Table of density and lattice parameter a for crystals of space group P6_222 that contain germanium

The density and lattice parameter a of 6 crystals of space group P6_222 that contain germanium were calculated with PET-OMat-S in UPET and are tabulated below. The mean atomic mass follows directly from the composition and is not a result of the calculations.

| crystal | density (g/cm³) | mean atomic mass (u) | a (Å) |
|---|---|---|---|
| GeO2 | 3.449 | 34.88 | 5.417 |
| GeS2 | 2.507 | 45.58 | 6.679 |
| VGe2 | 7.307 | 65.40 | 4.845 |
| GeSe2 | 3.541 | 76.86 | 7.110 |
| NbGe2 | 7.979 | 79.39 | 5.026 |
| TaGe2 | 10.968 | 108.74 | 5.023 |

VGe2 has the smallest lattice parameter a (4.845 Å), and GeSe2 the largest (7.110 Å). A higher density tends to go with a smaller lattice parameter a. The tendency does not hold for GeSe2 and GeO2: the density of GeSe2 is higher (3.541 g/cm³ against 3.449 g/cm³), while its lattice parameter a is larger (7.110 Å against 5.417 Å).